Computed formation energies of selected crystals of four elements

The table lists the formation energies of 11 crystals of four elements, calculated with PBE in GPAW. The mean atomic mass in the table is determined by the composition alone and is not an output of the calculations.

| crystal | structure | formation energy (eV/atom) | mean atomic mass (u) |
|---|---|---|---|
| ScAl2InO6 | R3 | -2.66 | 31.0 |
| Ba3ZrSn2O9 | Cmmm | -2.56 | 59.0 |
| NaLaSn2O6 | C2/m | -2.01 | 49.5 |
| Y4ScInN6 | Cm | -1.38 | 50.0 |
| FeCuSn2O6 | R3 | -1.21 | 45.3 |
| HfNb2V3N6 | P3m1 | -1.08 | 50.1 |
| LiSbSeS | Pm | -0.63 | 59.9 |
| NiPt3Si3Ge | Pm | -0.55 | 100.1 |
| LiSbTeSe | P3m1 | -0.52 | 83.8 |
| Cd2Pt10AsP | I4/mmm | -0.29 | 163.0 |
| Si2GeSn2C3 | Fmm2 | 0.50 | 50.3 |

Crystals with a higher mean atomic mass tend to have a higher formation energy, although not without exception. Although the mean atomic mass of Ba3ZrSn2O9 (59.0 u) is higher than that of FeCuSn2O6 (45.3 u), the formation energy of Ba3ZrSn2O9 (-2.56 eV/atom) is lower than that of FeCuSn2O6 (-1.21 eV/atom). The same deviation occurs for NiPt3Si3Ge relative to Si2GeSn2C3. The higher mean atomic mass belongs to NiPt3Si3Ge (100.1 u vs. 50.3 u), but its formation energy is lower (-0.55 eV/atom vs. 0.50 eV/atom).

Whether each of these crystals can be made is not determined by these calculations, and some are known only on paper.